**Table of mean nearest-neighbour distance and formation energy for crystals that contain magnesium**

Mean nearest-neighbour distance and formation energy, calculated with r2SCAN in the unnamed code, for 18 crystals that contain magnesium. Values are below.

```json
[
  {"crystal": "ScAlMgO4", "structure": "R3m", "mean nearest-neighbour distance (Å)": 1.93, "formation energy (eV/atom)": -3.382},
  {"crystal": "MgTiGeSnO6", "structure": "R3", "mean nearest-neighbour distance (Å)": 1.98, "formation energy (eV/atom)": -2.263},
  {"crystal": "MgZn3O4", "structure": "Pm-3m", "mean nearest-neighbour distance (Å)": 2.13, "formation energy (eV/atom)": -1.894},
  {"crystal": "MgHgO2", "structure": "P3m1", "mean nearest-neighbour distance (Å)": 2.02, "formation energy (eV/atom)": -1.493},
  {"crystal": "Mg2TaN3", "structure": "C2/m", "mean nearest-neighbour distance (Å)": 2.13, "formation energy (eV/atom)": -1.321},
  {"crystal": "Mg2CdSe3", "structure": "Cc", "mean nearest-neighbour distance (Å)": 2.59, "formation energy (eV/atom)": -1.232},
  {"crystal": "Sr2MgSb2", "structure": "Cmc2_1", "mean nearest-neighbour distance (Å)": 3.05, "formation energy (eV/atom)": -1.130},
  {"crystal": "Mg3SnTe2S2", "structure": "P4/mmm", "mean nearest-neighbour distance (Å)": 2.75, "formation energy (eV/atom)": -0.927},
  {"crystal": "MgCd4Te4Se", "structure": "R3m", "mean nearest-neighbour distance (Å)": 2.77, "formation energy (eV/atom)": -0.693},
  {"crystal": "Mg2PtSn", "structure": "P6_3/mmc", "mean nearest-neighbour distance (Å)": 2.71, "formation energy (eV/atom)": -0.599},
  {"crystal": "MgZn2HgTe4", "structure": "P-4m2", "mean nearest-neighbour distance (Å)": 2.70, "formation energy (eV/atom)": -0.580},
  {"crystal": "Ba2MgInSiGe", "structure": "Cm", "mean nearest-neighbour distance (Å)": 2.97, "formation energy (eV/atom)": -0.502},
  {"crystal": "Mg2Ni3P", "structure": "R-3m", "mean nearest-neighbour distance (Å)": 2.41, "formation energy (eV/atom)": -0.481},
  {"crystal": "Mg2Ge2AsP3", "structure": "C2", "mean nearest-neighbour distance (Å)": 2.40, "formation energy (eV/atom)": -0.390},
  {"crystal": "La4Mg3InAg8", "structure": "Pm-3m", "mean nearest-neighbour distance (Å)": 3.11, "formation energy (eV/atom)": -0.291},
  {"crystal": "MgSn2Sb2", "structure": "R-3m", "mean nearest-neighbour distance (Å)": 2.97, "formation energy (eV/atom)": -0.113},
  {"crystal": "LaMg7", "structure": "P4/mmm", "mean nearest-neighbour distance (Å)": 3.15, "formation energy (eV/atom)": -0.038},
  {"crystal": "Mg3ZnAg2", "structure": "P6_3/mmc", "mean nearest-neighbour distance (Å)": 2.70, "formation energy (eV/atom)": 0.075}
]
```

- Most crystals here follow one pattern. The larger the mean nearest-neighbour distance, the higher the formation energy. A few break it.
- Sr2MgSb2 is an exception with respect to Mg2Ge2AsP3. Its mean nearest-neighbour distance is larger (3.05 Å against 2.40 Å), but its formation energy is lower (−1.130 eV/atom against −0.390 eV/atom).
- Mg3SnTe2S2 also goes against the trend when compared with Mg2Ni3P. Its mean nearest-neighbour distance is larger (2.75 Å vs. 2.41 Å). Yet its formation energy is lower (−0.927 eV/atom vs. −0.481 eV/atom).
- Mg3ZnAg2 has the highest formation energy in the table, 0.075 eV/atom. ScAlMgO4 has the lowest, −3.382 eV/atom.